## Crystals of four elements: density, formation energy and volume per atom

For 9 crystals of four elements, I calculated density, formation energy and volume per atom with vdW-DF-cx in SIESTA, and the table collects them. Unlike the other columns, the mean atomic mass follows from the formula alone.

| crystal | mean atomic mass (u) | density (g/cm³) | formation energy (eV/atom) | volume per atom (Å³) |
|---|---|---|---|---|
| BaSrNb2O6 (Fm-3m) | 50.7 | 6.268 | −3.1751 | 13.43 |
| Hf4TiSnS12 (P-1) | 70.3 | 5.514 | −1.6118 | 21.17 |
| Zr2HfTi3H6 (Pm) | 42.5 | 6.280 | −0.4455 | 11.25 |
| AlIn4Sb4As (R3m) | 104.8 | 5.263 | −0.0940 | 33.07 |
| Hf2TiSi3C6 (P31m) | 46.8 | 6.108 | −0.1126 | 12.71 |
| BaSrHf2O6 (Amm2) | 67.8 | 7.938 | −3.7462 | 14.18 |
| ZrTiSn2Te8 (P2/m) | 116.4 | 6.229 | −0.4438 | 31.04 |
| V3Cu2TeS6 (P-62m) | 50.0 | 5.049 | −0.8687 | 16.44 |
| HfPd4Te5Se5 (P3m1) | 109.1 | 7.754 | −0.3686 | 23.37 |

- In general, a higher mean atomic mass comes with a larger volume per atom in this table.
- Compare BaSrNb2O6 with V3Cu2TeS6: BaSrNb2O6 has the higher mean atomic mass, 50.7 u against 50.0 u, while its volume per atom of 13.43 Å³ is smaller than the 16.44 Å³ of V3Cu2TeS6.
- The largest volume per atom in the table belongs to AlIn4Sb4As at 33.07 Å³, and the smallest to Zr2HfTi3H6 at 11.25 Å³.